# Crystals of space group P6_3/m: lattice parameter c, mean nearest-neighbour distance and band gap

For 10 crystals of space group P6_3/m, the table gives the lattice parameter c, mean nearest-neighbour distance and band gap as calculated with r2SCAN in GPAW. The mean atomic mass is not a result of the calculations. It follows directly from the formula.

```
crystal	c (Å)	mean atomic mass (u)	mean nearest-neighbour distance (Å)	band gap (eV)
Ta3Te4	3.6294	150.46	2.807	0.00
Nb3Te4	3.6590	112.73	2.799	0.00
BiBr3	3.9038	112.17	2.917	3.02
LaBr3	4.5150	94.66	3.105	3.61
Ge3As4	4.0428	73.94	2.469	0.00
BBr3	3.1457	62.63	2.370	0.26
Sn3N4	3.4266	58.88	2.024	0.57
Ge3P4	3.8161	48.83	2.339	0.00
V3S4	3.2493	40.15	2.337	0.00
Si3N4	2.9126	20.04	1.735	5.04
```

For the mean nearest-neighbour distance, the extremes are LaBr3 at 3.105 Å and Si3N4 at 1.735 Å. On the whole, the mean atomic mass is higher where the mean nearest-neighbour distance is larger. Compare LaBr3 with Ta3Te4. The mean nearest-neighbour distance of LaBr3 is larger (3.105 Å against 2.807 Å), while its mean atomic mass is lower (94.66 u against 150.46 u).